A table of crystals that contain selenium with their volume per atom, density and maximum atomic spin moment

Let us work through a set of 8 crystals that contain selenium. Their volume per atom, density and maximum atomic spin moment were calculated with VASP 6.6.1 at the rev-vdW-DF2 level and are listed below. The mean atomic mass is not a result of the calculations. It follows directly from the chemical formula.

```
crystal,structure,mean atomic mass (u),volume per atom (Å³),density (g/cm³),max. spin moment of an atom (μB)
V2W2Te5Se3,P3m1,112.04,23.33,8.0,0.81
VPtTe2Se2,P2/m,109.86,23.61,7.7,1.49
CrPt3Se8,P2/m,105.75,20.54,8.5,2.75
HfVSe4,P-3m1,90.89,22.31,6.8,1.21
VTeSe,P-3m1,85.84,22.76,6.3,0.85
CrNiAs2Se6,C2,73.44,21.98,5.5,2.38
NiSnP2Se6,C2,71.32,24.15,4.9,1.01
CrPSe3,C2/m,63.98,21.79,4.9,2.75
```

Among the crystals, 3 contain chromium. Their maximum atomic spin moment averages 2.63 μB, and that of the other crystals averages 1.07 μB. In most rows, the volume per atom is smaller when the maximum atomic spin moment is larger. This is a tendency rather than a strict rule. An exception appears with VPtTe2Se2 and VTeSe. Although VPtTe2Se2 has the larger maximum atomic spin moment (1.49 μB against 0.85 μB), its volume per atom of 23.61 Å³ is larger than the 22.76 Å³ of VTeSe.

As always with such calculations, they do not show whether all of these crystals can be made, and some have only been studied on paper.